Listed below are 14 point defects in crystals that contain niobium with their density of states near the Fermi level and distance to the site's neighbours, as obtained from PBEsol calculations in VASP 6.6.1.

```
crystal    crystal structure                      defect  DOS within 0.4 eV of the Fermi level (states/eV per atom)  mean distance to neighbours (Å)
Nb2W2Mo                   Cm                    16.7% Zr                                                      0.640                            2.815
Ti3Nb2N5                C2/m   S-doped, cell of 30 atoms                                                      0.440                            2.382
TaNb2C3                P-3m1  Mo-doped, cell of 24 atoms                                                      0.343                            2.217
ZrNb5CN5                P3m1                       20% O                                                      0.281                            2.299
Nb3Pb                  Pm-3n  Ga-doped, cell of 32 atoms                                                      1.143                            2.855
TaNbSi3C5               P3m1                     6.67% N                                                      0.264                            1.941
NbMo3CN3                P3m1   S-doped, cell of 32 atoms                                                      0.397                            2.327
Nb3Al                  Pm-3n  Sn-doped, cell of 32 atoms                                                      1.240                            2.939
TaNb4N5                 Amm2                      25% Zr                                                      0.289                            2.280
Ta5Nb2C7                C2/m                     14.3% N                                                      0.334                            2.249
Ta3Nb5N8                P3m1                     4.17% O                                                      0.092                            2.238
NbReSi                 P-62m                    16.7% Hf                                                      0.502                            2.811
TaNbAsP                 Imm2                    11.1% Sn                                                      0.264                            2.690
Nb3Bi                  Pm-3n  Pb-doped, cell of 32 atoms                                                      0.792                            2.965
```

Across the table, the distance to the site's neighbours ranges from 1.941 Å for TaNbSi3C5 with 6.67% N to 2.965 Å for Pb-doped Nb3Bi. The table shows a tendency for the density of states near the Fermi level to be higher in crystals whose distance to the site's neighbours is larger. An exception is TaNbAsP with 11.1% Sn: its distance to the site's neighbours is larger than that of Mo-doped TaNb2C3 (2.690 Å against 2.217 Å), but its density of states near the Fermi level is lower (0.264 states/eV per atom against 0.343 states/eV per atom).